Below are lattice parameter a and effective electron mass of 7 crystals of space group P-6m2 that contain sulfur, all computed with rev-vdW-DF2 in VASP 6.6.1.

```
crystal,a (Å),electron mass (mₑ)
BePbS2,3.60,0.77
MoSeS,3.23,0.64
Al2SeS,3.67,0.51
WSeS,3.23,0.45
MgSnS2,4.02,0.25
Ga2SeS,3.70,0.15
In2SeS,3.97,0.09
```

The effective electron mass is largest for BePbS2, at 0.77 mₑ, and smallest for In2SeS, at 0.09 mₑ. By and large, the crystals with the larger lattice parameter a are those with the smaller effective electron mass.

Against this tendency, the lattice parameter a of BePbS2 exceeds that of WSeS (3.60 Å against 3.23 Å), while its effective electron mass is larger: 0.77 mₑ against 0.45 mₑ. Effective electron mass falls at each step down the group: Al2SeS 0.51 mₑ, Ga2SeS 0.15 mₑ, In2SeS 0.09 mₑ.